We calculated the electron affinity and ionisation energy for 8 films with (11-20) faces with revPBE in GPAW. The results are given in the table. Before these calculations, the crystal structures had been relaxed with r2SCAN.

| crystal | crystal structure | film | electron affinity (eV) | ionisation energy (eV) |
|---|---|---|---|---|
| K2PtSi2(11-20) | P-3m1 | 5.7 Å | 2.4 | 2.839 |
| CaCN2(11-20) | R-3m | 5.6 Å | 1.4 | 3.911 |
| CaGaGeH(11-20) | P3m1 | 4.2 Å | 3.3 | 3.940 |
| KYS2(11-20) | R-3m | 6.1 Å | 2.3 | 4.162 |
| GeSnTeSe(11-20) | R3m | 6.3 Å | 3.8 | 4.594 |
| MgCdS2(11-20) | R-3m | 15.2 Å | 4.0 | 5.023 |
| GaAlAs2(11-20) | R3m | 8.0 Å | 3.9 | 5.100 |
| MgCdSeS(11-20) | P3m1 | 12.5 Å | 3.8 | 5.793 |

Crystals with a higher ionisation energy mostly had a larger electron affinity as well, though the tendency was not strict. For MgCdSeS(11-20) compared with MgCdS2(11-20), the tendency was reversed. The ionisation energy was 5.793 eV against 5.023 eV, while the electron affinity was 3.8 eV against 4.0 eV, so MgCdSeS(11-20) had the higher ionisation energy and still the smaller electron affinity. The highest ionisation energy in the table belonged to MgCdSeS(11-20), at 5.793 eV, while K2PtSi2(11-20) had the lowest ionisation energy, at 2.839 eV. For the 3 entries that contain sulfur, the mean ionisation energy came to 4.993 eV, whereas the other entries gave 4.077 eV.